8 crystals that contain scandium, Young's modulus, Poisson's ratio and mean nearest-neighbour distance. All values calculated with WC in SIESTA.

\begin{tabular}{lrrr}
\hline
crystal & Young's modulus (GPa) & Poisson's ratio & mean nearest-neighbour distance (Å) \\
\hline
ScNbB4 (P6/mmm) & 552 & 0.13 & 2.01 \\
ScN (rock salt) & 398 & 0.19 & 2.24 \\
Sc2GaN3 (I4/mmm) & 352 & 0.22 & 2.17 \\
ScS (rock salt) & 156 & 0.27 & 2.58 \\
ScAlO3 (R-3) & 259 & 0.29 & 1.93 \\
ScGaO3 (R-3c) & 191 & 0.30 & 1.88 \\
ScRu (CsCl type) & 159 & 0.33 & 2.75 \\
ScInCu2O4 (P-3m1) & 97 & 0.38 & 1.91 \\
\hline
\end{tabular}

The table shows a tendency toward a lower Young's modulus in crystals with a higher Poisson's ratio. One exception: ScGaO3, with Poisson's ratio 0.30, has a Young's modulus of 191 GPa, while ScS, with Poisson's ratio 0.27, has 156 GPa. So ScGaO3 has the higher Poisson's ratio but its Young's modulus is higher. Crystals that contain oxygen (3 of them) average 182 GPa in Young's modulus. The remaining crystals average 323 GPa. The highest Young's modulus belongs to ScNbB4, at 552 GPa. The lowest belongs to ScInCu2O4, at 97 GPa.